Below are ionisation energy, minimum direct gap and electron affinity of 10 films with (11-20) faces that contain tellurium. All values were calculated with LDA using SIESTA 5.4.2. All geometries come from a prior relaxation with r2SCAN.

```
crystal	crystal structure	film	ionisation energy (eV)	minimum direct gap (eV)	electron affinity (eV)
MgHgTe2(11-20)	R3m	6.9 Å	5.4	1.5	3.9
Zn2HgTe3(11-20)	P3m1	6.6 Å	5.4	1.5	3.8
MgZn2Cd2Te5(11-20)	R3m	8.9 Å	5.5	1.8	3.7
Pb2TeS(11-20)	R-3m	8.9 Å	4.8	1.2	3.7
SnPb4TeS4(11-20)	R3m	4.2 Å	4.7	1.3	3.4
ZnCd4Te4Se(11-20)	R3m	6.7 Å	5.6	1.5	4.0
CdHg2Te3(11-20)	P3m1	6.9 Å	5.2	1.1	4.1
Ge4SnTe4Se(11-20)	R3m	4.2 Å	5.0	0.9	4.1
ZnCdTe2(11-20)	P3m1	6.6 Å	5.7	2.0	3.6
MgZnCd3Te5(11-20)	R3m	9.0 Å	5.5	1.7	3.8
```

The ionisation energy ranges from 4.7 eV for SnPb4TeS4(11-20) to 5.7 eV for ZnCdTe2(11-20). The minimum direct gap and the ionisation energy tend to increase together across the table.

Compare SnPb4TeS4(11-20) with CdHg2Te3(11-20): minimum direct gap 1.3 eV and 1.1 eV, ionisation energy 4.7 eV and 5.2 eV. Here the larger minimum direct gap comes with the lower ionisation energy. For the remaining entries the mean ionisation energy is 5.0 eV, against 5.5 eV for the 5 that contain zinc.